### A table of sheets that contain iodine with their effective hole mass, energy above the bulk and electron affinity

This table holds calculated effective hole mass, energy above the bulk and electron affinity for 8 sheets that contain iodine. The method was r2SCAN+D3(BJ), run in VASP 6.6.1.

| crystal | form | hole mass (mₑ) | energy above the bulk (J/m²) | electron affinity (eV) |
|---|---|---|---|---|
| ZrIN | single layer | 0.33 | 0.25 | 4.420 |
| CuI | single layer | 0.57 | 0.29 | 2.263 |
| MgI2 | 2 layers | 0.71 | 0.19 | 2.484 |
| HgI2 | 2 layers | 0.77 | 0.21 | 4.458 |
| CdI2 | 4 layers | 0.79 | 0.19 | 3.831 |
| PbI2 | single layer | 1.21 | 0.16 | 3.676 |
| SbI3 | single layer | 1.37 | 0.18 | 3.861 |
| BiI3 | single layer | 1.56 | 0.17 | 3.838 |

HgI2 has the largest electron affinity in the table, at 4.458 eV. CuI has the smallest electron affinity, at 2.263 eV. Sorting by effective hole mass does not sort by electron affinity. In this set they seem unrelated.